This table gathers calculated band gap and formation energy for 11 crystals that contain tin. The calculations were done in ABINIT with PBEsol.

```
crystal              band gap (eV)  formation energy (eV/atom)
Si5SnC4 (R3m)                0.000                        0.82
Si5SnPbC5 (Cm)               0.000                        0.49
Si2Ge3Sn (I-4m2)             0.153                        0.06
Ge5Sn (P3m1)                 0.000                        0.04
Sn5Te3S2 (I4/mmm)            0.000                       -0.31
CdSnSe2 (R-3m)               0.000                       -0.45
HfTi3Ni4Sn4 (P-43m)          0.454                       -0.60
ZrSnPb2O6 (Amm2)             2.271                       -1.98
HfGeSn2O8 (Pmmm)             1.207                       -2.12
BaSnB2O6 (R-3)               3.745                       -2.44
Ba2TiSnO6 (Fm-3m)            2.931                       -2.75
```

Of the crystals in the table, Si5SnC4 has the highest formation energy, at 0.82 eV/atom, and Ba2TiSnO6 has the lowest formation energy, at -2.75 eV/atom. Crystals with a higher formation energy mostly have a smaller band gap.

The tendency does not hold everywhere. Compare Si2Ge3Sn and CdSnSe2: the formation energy is 0.06 eV/atom for Si2Ge3Sn and -0.45 eV/atom for CdSnSe2, while the band gap is 0.153 eV for Si2Ge3Sn and 0.000 eV for CdSnSe2, so the band gap of Si2Ge3Sn is larger. Taking only the 4 crystals that contain oxygen, we get a mean formation energy of -2.32 eV/atom. The other crystals give 0.01 eV/atom. Whether all of these crystals can be made is not something these calculations can answer, and some of them have so far only been described on paper.